## Table of work function and mean nearest-neighbour distance for films with (100) faces

The table below lists work function and mean nearest-neighbour distance for 12 films with (100) faces. All values were calculated with PBEsol in VASP.

| crystal | crystal structure | film | work function (eV) | mean nearest-neighbour distance (Å) |
|---|---|---|---|---|
| GaIn2Te3(100) | C2/m | 12.8 Å | 4.431 | 2.893 |
| WSiGe(100) | – | 8 Å, Ge at the surface | 4.909 | 2.578 |
| HfSiSe(100) | P4/nmm | 9.0 Å | 4.576 | 2.631 |
| TiNbO4(100) | Cmmm | 6.6 Å | 4.723 | 1.897 |
| Pt2SiSn(100) | Pmn2_1 | 5.4 Å | 4.622 | 2.449 |
| Ni2CuAg(100) | – | 8 Å, Ag at the surface | 4.833 | 2.424 |
| Ga5Sb4As(100) | I-4 | 4.8 Å | 4.322 | 2.654 |
| CoNiCu(100) | Imm2 | 6.1 Å | 4.562 | 2.368 |
| LiMnAs(100) | P4/nmm | 7.6 Å | 3.328 | 2.389 |
| ZrTi5N6(100) | C2/m | 6.4 Å | 3.082 | 2.080 |
| CaLaNi4Si4(100) | – | 8 Å, Ca at the surface | 4.120 | 2.384 |
| MgCdAg6(100) | – | 8 Å, Cd at the surface | 4.319 | 2.853 |

Sorting by mean nearest-neighbour distance doesn't bring the work function into any clear order. WSiGe(100) has the largest work function in the table, at 4.909 eV. ZrTi5N6(100) has the smallest, at 3.082 eV. The mean nearest-neighbour distance hardly differs between LiMnAs(100) and CaLaNi4Si4(100) (2.389 Å and 2.384 Å). The work function does: 3.328 eV for LiMnAs(100), 4.120 eV for CaLaNi4Si4(100).